For 9 crystals of the NiAs type, the product of resistivity and mean free path, lattice parameter c, c-axis Drude plasma energy and heat capacity at 300 K were computed with PBEsol. The program used was VASP. The table summarises the results.

| crystal | resistivity × mean free path (×10⁻¹⁶ Ω m²) | c (Å) | c-axis Drude plasma energy (eV) | isobaric heat capacity at 300 K (J/(K·mol of atoms)) |
|---|---|---|---|---|
| PtSn | 10.090 | 5.441 | 5.73 | 24.9 |
| TiAs | 13.056 | 6.083 | 4.15 | 23.7 |
| PdSb | 10.160 | 5.575 | 6.63 | 25.1 |
| PtSb | 10.531 | 5.457 | 6.27 | 25.1 |
| CoTe | 9.881 | 5.201 | 5.04 | 25.0 |
| PdTe | 9.375 | 5.620 | 6.86 | 25.3 |
| PtBi | 9.651 | 5.483 | 6.49 | 25.3 |
| RhSn | 11.416 | 5.685 | 4.16 | 24.3 |
| PtPb | 9.914 | 5.470 | 5.32 | 25.4 |

The heat capacity at 300 K ranges from 23.7 J/(K·mol of atoms) for TiAs to 25.4 J/(K·mol of atoms) for PtPb. Broadly speaking, the product of resistivity and mean free path decreases as the heat capacity at 300 K increases in this set, so that a higher heat capacity at 300 K generally means a smaller product of resistivity and mean free path. The trend does not hold for PtSb and PtSn. Although the heat capacity at 300 K of PtSb is higher (25.1 J/(K·mol of atoms) compared with 24.9 J/(K·mol of atoms)), its product of resistivity and mean free path of 10.531 ×10⁻¹⁶ Ω m² is larger than the 10.090 ×10⁻¹⁶ Ω m² of PtSn. Of the crystals in the table, 4 contain platinum. Their mean heat capacity at 300 K is 25.2 J/(K·mol of atoms), whereas the remaining crystals have a mean of 24.7 J/(K·mol of atoms).